Table of calculated change in volume per atom and distance to the site's neighbours: point defects in crystals that contain iridium

Calculations with PBEsol in VASP were carried out for 18 point defects in crystals that contain iridium. The resulting change in volume per atom and distance to the site's neighbours are summarized in the table.

| crystal | crystal structure | defect | change in volume (%) | mean distance to neighbours (Å) |
|---|---|---|---|---|
| IrO2 | P4_2/mnm | Al-doped, cell of 24 atoms | -1.8 | 1.92 |
| IrS2 | Pa-3 | Ru-doped, cell of 24 atoms | -0.7 | 2.32 |
| Hf2PtIrSi2 | Pmc2_1 | Ag-doped, cell of 24 atoms | 0.6 | 2.53 |
| Al2CoIr | P4/mmm | 12.5% Au | 2.2 | 2.58 |
| IrSb3 | Im-3 | Ru-doped, cell of 32 atoms | 0.0 | 2.59 |
| Co3IrSi3Ge | R3 | Ru-doped, cell of 32 atoms | -0.2 | 2.60 |
| Ti3IrSi4 | Pm | 12.5% Ge | 1.3 | 2.61 |
| NiIrAs | P4/nmm | 25% Cu | 1.5 | 2.61 |
| IrRu | WC type | 5.56% Fe | -0.4 | 2.68 |
| PdPtIr2Si4 | Pm | 6.25% In | 1.8 | 2.70 |
| Ir3W | P6_3/mmc | Ta-doped, cell of 24 atoms | 0.4 | 2.74 |
| PtIr3 | Pmmn | 12.5% Au | 0.4 | 2.76 |
| HfIr3 | Cu3Au type | Zr-doped, cell of 32 atoms | 0.1 | 2.78 |
| IrSn2 | fluorite | Cd-doped, cell of 24 atoms | -0.3 | 2.82 |
| Hf2Ir | I4/mcm | 25% Ag | 0.1 | 2.82 |
| Ti3Ir | Pm-3n | 16.7% Hf | 4.0 | 2.92 |
| Al4NiPt2Ir | Pmm2 | 25% Cd | 6.4 | 2.94 |
| YIr2 | cubic Laves | 25% Zr | -1.5 | 3.11 |

Within this set, the distance to the site's neighbours cannot be inferred from the change in volume per atom, as no clear trend connects the two.